The table below lists the formation energy and density of 10 crystals of space group P4/mmm, as calculated with PBEsol in SIESTA. The mean atomic mass in the table is not a result of the calculations but follows from the formula.

| crystal | formation energy (eV/atom) | density (g/cm³) | mean atomic mass (u) |
|---|---|---|---|
| AlH2F | −1.1968 | 1.9 | 12.0 |
| La2SnPbO6 | −1.9079 | 7.5 | 70.0 |
| Sr6GeSnO2 | −1.6661 | 4.8 | 74.9 |
| LiZr2AlO6 | −2.4962 | 4.0 | 31.2 |
| LuAl2GaO6 | −2.4471 | 6.7 | 39.5 |
| ZnAl2SiO6 | −1.5196 | 4.2 | 24.3 |
| CaTi2PbO6 | −2.9926 | 6.2 | 43.9 |
| Ca2SnPBr3 | −1.5771 | 3.9 | 67.1 |
| Mn2Ni9Pt | −0.0640 | 10.5 | 69.4 |
| MgNbPt2 | −0.7687 | 13.5 | 126.8 |

In this set, the formation energy is highest for Mn2Ni9Pt and lowest for CaTi2PbO6, with values of −0.0640 eV/atom and −2.9926 eV/atom. No clear relation between the density and the formation energy is seen in this table.